The maximum gap near the Fermi level and distance to the site's neighbours shown for these 8 point defects in crystals that contain selenium come from PBE+D3(BJ) calculations run in VASP.

```
crystal      crystal structure                                              defect  max. gap near the Fermi level (eV)  mean distance to neighbours (Å)
SnSeS                     P3m1  16.7% P, +0.75% biaxial strain in the (0001) plane                                0.27                             2.59
Se2S7                       P1                                            12.5% As                                0.91                             2.29
W3MoSe4S4                 P3m1                          Bi-doped, cell of 36 atoms                                0.39                             2.89
WSeS                     P-6m2                          Bi-doped, cell of 24 atoms                                0.48                             2.65
W4SeS7                      Pm                                             14.3% P                                0.40                             2.42
GaInSeS                  P-6m2                          Mg-doped, cell of 32 atoms                                0.39                             2.58
Se                      P3_121                                             3.7% Br                                0.23                             2.69
Ga4In2Se3S3                 Cm                                            12.5% Si                                0.58                             2.34
```

The distance to the site's neighbours ranges from 2.29 Å for Se2S7 with 12.5% As to 2.89 Å for Bi-doped W3MoSe4S4. A larger distance to the site's neighbours mostly goes with a smaller maximum gap near the Fermi level. Bi-doped WSeS has a larger distance to the site's neighbours than Mg-doped GaInSeS (2.65 Å against 2.58 Å). Its maximum gap near the Fermi level, at 0.48 eV, is nevertheless larger than the 0.39 eV of Mg-doped GaInSeS.